### Crystals of space group P3m1 that contain sulfur: lattice parameter a and formation energy

Here is what I got for 8 crystals of space group P3m1 that contain sulfur. The table lists their lattice parameter a and formation energy, all calculated with rev-vdW-DF2 in CP2K 2026.2.

```
crystal     a (Å)  formation energy (eV/atom)
NbWTeS3     3.361                      -0.832
TiSn2Se3S3  3.714                      -0.644
MoSnSeS3    3.458                      -0.431
Pt4Se7S     3.764                      -0.377
PtSnSe3S    3.815                      -0.366
Sn4TeSe4S3  3.875                      -0.312
Hg6TeSe2S3  4.370                      -0.151
Hg6Te3Se2S  4.540                      -0.100
```

I get the largest lattice parameter a for Hg6Te3Se2S, 4.540 Å, and the smallest lattice parameter a for NbWTeS3, 3.361 Å. The lattice parameter a and the formation energy follow each other fairly well: a larger lattice parameter a mostly means a higher formation energy, with some exceptions. It doesn't hold for every pair. For TiSn2Se3S3 I get a lattice parameter a of 3.714 Å and a formation energy of -0.644 eV/atom, for MoSnSeS3 a lattice parameter a of 3.458 Å and a formation energy of -0.431 eV/atom, so TiSn2Se3S3 has the larger lattice parameter a but its formation energy is lower. I get a mean lattice parameter a of 4.037 Å for the 4 crystals that contain tellurium and 3.688 Å for all others.